Crystals with the fluorite structure compared by elastic constant C44, Poisson's ratio and formation energy

Below are 6 crystals with the fluorite structure with their elastic constant C44, Poisson's ratio and formation energy, as calculated using the unnamed code with HSE06.

| crystal | C44 (GPa) | Poisson's ratio | formation energy (eV/atom) |
|---|---|---|---|
| CoSi2 | 92.19 | 0.342 | -0.3244 |
| RhSn2 | 32.18 | 0.367 | -0.5419 |
| SnO2 | 14.11 | 0.373 | -1.3786 |
| CeO2 | 55.95 | 0.324 | -3.6893 |
| PdSn2 | 23.43 | 0.378 | -0.4532 |
| CoGe2 | 25.47 | 0.406 | 0.0487 |

Poisson's ratio and elastic constant C44 tend to move in opposite directions here, with some exceptions. One exception: CoGe2 has the higher Poisson's ratio (0.406 against 0.373 for SnO2), yet its elastic constant C44 (25.47 GPa) is higher than that of SnO2 (14.11 GPa).